Data on crystals of space group Pa-3 that contain antimony: lattice parameter a and density

Calculations with MACE-MPA-0 in MACE provided the lattice parameter a and density for the 7 crystals of space group Pa-3 that contain antimony in the following table. The column of mean atomic mass derives from the chemical formula rather than from the calculations.

| crystal | a (Å) | density (g/cm³) | mean atomic mass (u) |
|---|---|---|---|
| AlSb | 7.6318 | 4.4 | 74.4 |
| GaSb2 | 6.7986 | 6.6 | 104.4 |
| AuSb2 | 6.7819 | 9.4 | 146.8 |
| ZnSb2 | 6.7344 | 6.7 | 103.0 |
| CoSb2 | 6.2371 | 8.3 | 100.8 |
| PdSb2 | 6.5690 | 8.2 | 116.6 |
| PtSb2 | 6.5529 | 10.4 | 146.2 |

The lattice parameter a ranges from 6.2371 Å for CoSb2 to 7.6318 Å for AlSb. Where the lattice parameter a is larger, the density is in most cases lower. Compared with PdSb2, AuSb2 has the larger lattice parameter a (6.7819 Å against 6.5690 Å), but its density, 9.4 g/cm³, is higher than the 8.2 g/cm³ of PdSb2.